**Calculated densities of states near the Fermi level of crystals of two elements**

Here we list 8 crystals of two elements together with their densities of states near the Fermi level. The values are results of MS2 calculations that we run in VASP. All structures come from a prior relaxation with PBEsol. Unlike the other values, the mean atomic mass follows directly from the formula.

| crystal | structure | mean atomic mass (u) | DOS within 0.2 eV of the Fermi level (states/eV per atom) |
|---|---|---|---|
| GeO2 | fluorite | 34.9 | 0.100 |
| SiC | rock salt | 20.0 | 0.110 |
| Si3C | Imm2 | 24.1 | 0.115 |
| HfC | rock salt | 95.3 | 0.132 |
| Ag3Sn | Pmmn | 110.6 | 0.252 |
| NiSi | Pnma | 43.4 | 0.256 |
| WMo | Ama2 | 139.9 | 0.452 |
| LaCu5 | P6/mmm | 76.1 | 0.648 |

The density of states near the Fermi level ranges from 0.100 states/eV per atom for GeO2 to 0.648 states/eV per atom for LaCu5. In most cases, a higher mean atomic mass goes together with a higher density of states near the Fermi level. The tendency does not hold for HfC and NiSi. With 95.3 u against 43.4 u, HfC has the higher mean atomic mass, yet its density of states near the Fermi level (0.132 states/eV per atom) is lower than that of NiSi (0.256 states/eV per atom). Averaging the density of states near the Fermi level gives 0.119 states/eV per atom over the 3 crystals that contain carbon and 0.342 states/eV per atom over the others.